# Table of Poisson's ratio, Debye temperature, elastic constant C13 and lattice parameter a: crystals of space group R3m

I computed the Poisson's ratio, Debye temperature, elastic constant C13 and lattice parameter a for 20 crystals of space group R3m with PET-MAD-S 1.6+D3(BJ), using UPET 0.3.1, and collect the results in the following table.

```json
[
  {"crystal": "Al4GaN5", "Poisson's ratio": 0.23, "elastic Debye temperature (K)": 862.13, "C13 (GPa)": 72, "a (Å)": 3.099},
  {"crystal": "AlGa4P5", "Poisson's ratio": 0.25, "elastic Debye temperature (K)": 438.54, "C13 (GPa)": 38, "a (Å)": 3.838},
  {"crystal": "Ga5Sb2P3", "Poisson's ratio": 0.25, "elastic Debye temperature (K)": 329.94, "C13 (GPa)": 34, "a (Å)": 4.017},
  {"crystal": "BaCaNCl", "Poisson's ratio": 0.26, "elastic Debye temperature (K)": 313.46, "C13 (GPa)": 31, "a (Å)": 3.830},
  {"crystal": "AlGa3Sb3As", "Poisson's ratio": 0.26, "elastic Debye temperature (K)": 275.98, "C13 (GPa)": 28, "a (Å)": 4.233},
  {"crystal": "Al3GaSbAs3", "Poisson's ratio": 0.26, "elastic Debye temperature (K)": 331.15, "C13 (GPa)": 33, "a (Å)": 4.077},
  {"crystal": "Al3GaBiAs3", "Poisson's ratio": 0.26, "elastic Debye temperature (K)": 300.39, "C13 (GPa)": 31, "a (Å)": 4.098},
  {"crystal": "AlGa3TlAs5", "Poisson's ratio": 0.27, "elastic Debye temperature (K)": 283.82, "C13 (GPa)": 33, "a (Å)": 4.064},
  {"crystal": "Al2PN", "Poisson's ratio": 0.27, "elastic Debye temperature (K)": 666.54, "C13 (GPa)": 76, "a (Å)": 3.421},
  {"crystal": "Al5Sb2P3", "Poisson's ratio": 0.27, "elastic Debye temperature (K)": 386.29, "C13 (GPa)": 37, "a (Å)": 4.034},
  {"crystal": "Zn3Be2SeS4", "Poisson's ratio": 0.28, "elastic Debye temperature (K)": 411.09, "C13 (GPa)": 43, "a (Å)": 3.680},
  {"crystal": "In2SbP", "Poisson's ratio": 0.31, "elastic Debye temperature (K)": 226.43, "C13 (GPa)": 33, "a (Å)": 4.360},
  {"crystal": "AlIn6As7", "Poisson's ratio": 0.31, "elastic Debye temperature (K)": 241.98, "C13 (GPa)": 35, "a (Å)": 4.248},
  {"crystal": "MgZn4Se2S3", "Poisson's ratio": 0.32, "elastic Debye temperature (K)": 312.46, "C13 (GPa)": 41, "a (Å)": 3.903},
  {"crystal": "Mg2Zn3SeS4", "Poisson's ratio": 0.33, "elastic Debye temperature (K)": 326.88, "C13 (GPa)": 42, "a (Å)": 3.908},
  {"crystal": "VAlC2", "Poisson's ratio": 0.33, "elastic Debye temperature (K)": 631.88, "C13 (GPa)": 108, "a (Å)": 3.242},
  {"crystal": "ScInN2", "Poisson's ratio": 0.34, "elastic Debye temperature (K)": 411.25, "C13 (GPa)": 86, "a (Å)": 3.490},
  {"crystal": "Sc4GaN5", "Poisson's ratio": 0.35, "elastic Debye temperature (K)": 502.56, "C13 (GPa)": 94, "a (Å)": 3.379},
  {"crystal": "Cd2TeSe", "Poisson's ratio": 0.36, "elastic Debye temperature (K)": 166.40, "C13 (GPa)": 31, "a (Å)": 4.453},
  {"crystal": "Cd4HgTe3Se2", "Poisson's ratio": 0.36, "elastic Debye temperature (K)": 154.18, "C13 (GPa)": 31, "a (Å)": 4.493}
]
```

The lattice parameter a and the elastic constant C13 tend to move in opposite directions: where the lattice parameter a is larger, the elastic constant C13 is mostly lower. One counterexample is AlIn6As7 compared with BaCaNCl. Its lattice parameter a is larger (4.248 Å versus 3.830 Å), while its elastic constant C13 is higher (35 GPa versus 31 GPa). Of the crystals in the table, 5 contain nitrogen. Their mean elastic constant C13 is 72 GPa, against 40 GPa for the remaining ones.